This table covers 9 point defects in crystals that contain aluminium and gives outward shift of the neighbours, defect formation energy and gap between filled and empty levels for each. The values come from r2SCAN+D4 calculations run in the unnamed plane-wave code.

```
crystal     crystal structure                                             defect  mean outward shift of neighbours (Å)  defect formation energy (eV)  gap between filled and empty levels (eV)
Al2S3                    R-3c                       Al vacancy, cell of 39 atoms                                  0.06                          3.46                                     0.000
Al2GaAs2P                P3m1                 P-on-Ga antisite, cell of 24 atoms                                  0.06                          2.77                                     0.000
AlGa6P4N3                 R3m    N-on-P antisite (site 2 of 4), cell of 56 atoms                                 -0.27                         -0.14                                     0.000
Al4PN3                  P-43m                  N-on-P antisite, cell of 64 atoms                                 -0.27                         -3.63                                     0.388
Cs3AlF6                 Fm-3m                       Al vacancy, cell of 39 atoms                                  0.39                         17.87                                     0.625
AlGa3In2N6               P3m1  Al-on-In antisite (site 2 of 2), cell of 36 atoms                                 -0.21                         -3.58                                     1.094
AlGaIn2O6               P-6m2                Ga-on-In antisite, cell of 30 atoms                                 -0.13                         -0.25                                     2.455
AlGa3O6                    R3          O vacancy (site 1 of 2), cell of 39 atoms                                 -0.10                          5.46                                     3.445
AlGaO3                    R3c                Al-on-Ga antisite, cell of 40 atoms                                 -0.05                         -3.01                                     5.017
```

The crystals that contain nitrogen, 3 of them, have a mean outward shift of the neighbours of -0.25 Å. For those that do not, it is 0.04 Å. Crystals with a higher defect formation energy tend to have a larger outward shift of the neighbours. One exception is the N-on-P antisite in AlGa6P4N3. Its defect formation energy is higher than that of the Al-on-Ga antisite in AlGaO3, -0.14 eV against -3.01 eV. Yet its outward shift of the neighbours is smaller, -0.27 Å against -0.05 Å. The O vacancy in AlGa3O6 and the P-on-Ga antisite in Al2GaAs2P are another exception. The O vacancy in AlGa3O6 has the higher defect formation energy, 5.46 eV against 2.77 eV. Yet its outward shift of the neighbours is smaller, -0.10 Å against 0.06 Å.

Neutral defects only. Each energy assumes atoms are exchanged with the pure elements.